# Results for crystals of space group P4_2/mnm that contain phosphorus: volume per atom, lattice parameter c and formation energy

For 12 crystals of space group P4_2/mnm that contain phosphorus, the volume per atom, lattice parameter c and formation energy were calculated with PBE, using VASP, and the results are collected in the table. Mean atomic masses were worked out from the formulas and do not depend on the method of calculation.

```
crystal  mean atomic mass (u)  volume per atom (Å³)  c (Å)  formation energy (eV/atom)
TmNi4P2                 66.52                 12.72   3.59                       -0.85
TbCo4P2                 65.23                 12.67   3.54                       -0.75
TmFe4P2                 64.89                 12.51   3.59                       -0.71
TmMn4P2                 64.38                 12.70   3.68                       -0.71
HoFe4P2                 64.32                 12.62   3.60                       -0.71
HoMn4P2                 63.80                 12.88   3.69                       -0.70
SmV4P2                  59.44                 15.34   3.41                       -0.74
NdCr4P2                 59.17                 14.68   3.71                       -0.49
ZrNi4P2                 55.42                 12.26   3.58                       -0.82
YFe4P2                  53.46                 12.70   3.61                       -0.70
ZrMn4P2                 53.27                 12.29   3.65                       -0.74
ScFe4P2                 47.18                 12.09   3.59                       -0.72
```

The largest lattice parameter c in this set belongs to NdCr4P2 (3.71 Å) and the smallest to SmV4P2 (3.41 Å). Crystals with a higher formation energy tend to have a larger lattice parameter c as well. The formation energy of TmFe4P2 is higher than that of ZrMn4P2, -0.71 eV/atom compared with -0.74 eV/atom, and still its lattice parameter c is smaller: 3.59 Å for TmFe4P2, 3.65 Å for ZrMn4P2. The tendency is broken by SmV4P2 and TmNi4P2 as well. Here the higher formation energy belongs to SmV4P2, -0.74 eV/atom as opposed to -0.85 eV/atom, whereas the lattice parameter c is smaller for SmV4P2 (3.41 Å) than for TmNi4P2 (3.59 Å). The 3 crystals that contain manganese have a mean lattice parameter c of 3.67 Å, the others one of 3.58 Å.

Measured volumes are usually slightly smaller than those from PBE, and measured densities correspondingly slightly higher.